### Calculated density of states near the Fermi level and surface energy across films with (111) faces

Using VASP 6.6.1 with PBEsol, we calculated the density of states near the Fermi level and surface energy of 10 films with (111) faces, and the results are collected in the table.

<table>
<tr><th>crystal</th><th>crystal structure</th><th>film</th><th>DOS within 0.2 eV of the Fermi level (states/eV per atom)</th><th>surface energy (J/m²)</th></tr>
<tr><td>Ir3Mo(111)</td><td>Cu3Au type</td><td>4.4 Å</td><td>1.017</td><td>2.620</td></tr>
<tr><td>AgW3(111)</td><td>Cu3Au type</td><td>4.6 Å</td><td>1.376</td><td>2.555</td></tr>
<tr><td>Ni(111)</td><td>fcc</td><td>4.0 Å</td><td>1.907</td><td>2.272</td></tr>
<tr><td>GaFe3(111)</td><td>Cu3Au type</td><td>4.2 Å</td><td>1.202</td><td>2.143</td></tr>
<tr><td>Zr3Al(111)</td><td>Cu3Au type</td><td>7.5 Å</td><td>1.775</td><td>1.911</td></tr>
<tr><td>MgZr3(111)</td><td>Cu3Au type</td><td>5.1 Å</td><td>1.545</td><td>1.568</td></tr>
<tr><td>Al2Pt(111)</td><td>antifluorite</td><td>13.6 Å</td><td>0.459</td><td>1.331</td></tr>
<tr><td>Sc3In(111)</td><td>Cu3Au type</td><td>10.3 Å</td><td>1.789</td><td>1.282</td></tr>
<tr><td>Al2Au(111)</td><td>antifluorite</td><td>13.9 Å</td><td>0.443</td><td>1.196</td></tr>
<tr><td>Rb2WCl6(111)</td><td>Fm-3m</td><td>22.7 Å</td><td>1.190</td><td>0.083</td></tr>
</table>

Values of surface energy range from 0.083 J/m² for Rb2WCl6(111) up to 2.620 J/m² for Ir3Mo(111). In this set, knowing the surface energy of a crystal says little about its density of states near the Fermi level.